Crystals of four elements and their calculated formation energy, volume per atom and Debye temperature

Listed below are the formation energy, volume per atom and Debye temperature of 16 crystals of four elements, as calculated in SevenNet 0.13.0 with SevenNet-l3i5. The column for the mean atomic mass is derived from the formula of each crystal rather than from the calculations.

| crystal | formation energy (eV/atom) | volume per atom (Å³) | mean atomic mass (u) | elastic Debye temperature (K) |
|---|---|---|---|---|
| Ti6TaWC8 (P2/m) | -0.79 | 10.4 | 47 | 702.5 |
| ZrHfTi2N4 (C2/m) | -1.73 | 10.8 | 53 | 587.8 |
| Y2ScAlO6 (R3) | -3.31 | 12.4 | 35 | 544.3 |
| Nb7WCN5 (Amm2) | -0.74 | 12.2 | 65 | 465.1 |
| Ca2HfRuO6 (C2/m) | -2.57 | 12.5 | 46 | 458.9 |
| HfZn2SnO6 (R3) | -2.08 | 11.8 | 52 | 450.3 |
| Ti2SnPb3O9 (P-3m1) | -1.98 | 13.2 | 65 | 418.7 |
| Lu3GaInN5 (R3m) | -1.10 | 12.6 | 78 | 403.0 |
| Al2Mo4CN (P-3m1) | -0.26 | 13.3 | 58 | 397.8 |
| BaSc2Si2O8 (P-3) | -3.12 | 17.1 | 32 | 356.3 |
| Mn9AgIr2N3 (P-3m1) | -0.18 | 12.1 | 69 | 352.6 |
| Ni2PtSi4Ge (P2/m) | -0.31 | 14.6 | 62 | 331.4 |
| La2ZrPbO6 (R-3) | -2.87 | 17.0 | 67 | 311.2 |
| RbKTa2O6 (C2/m) | -2.64 | 16.8 | 58 | 279.4 |
| NbCu3Se3S (R3m) | -0.55 | 22.7 | 69 | 206.7 |
| La4Se3SO2 (Pmc2_1) | -2.61 | 25.4 | 86 | 205.3 |

Of the crystals in the table, Ti6TaWC8 has the highest Debye temperature (702.5 K) and La4Se3SO2 the lowest (205.3 K). As a general tendency, rather than a rule, the crystals with a larger volume per atom are those with a lower Debye temperature. Ti2SnPb3O9 departs from this tendency: its volume per atom is larger than that of Mn9AgIr2N3 (13.2 Å³ against 12.1 Å³), yet its Debye temperature is higher (418.7 K against 352.6 K). The same irregularity appears for Y2ScAlO6 relative to HfZn2SnO6. Here Y2ScAlO6 has the larger volume per atom of the two, with 12.4 Å³ against 11.8 Å³, and yet its Debye temperature is higher, amounting to 544.3 K as against 450.3 K for HfZn2SnO6. Averaged over the 3 crystals that contain titanium, the Debye temperature is 569.7 K. For the others, the mean is 366.3 K.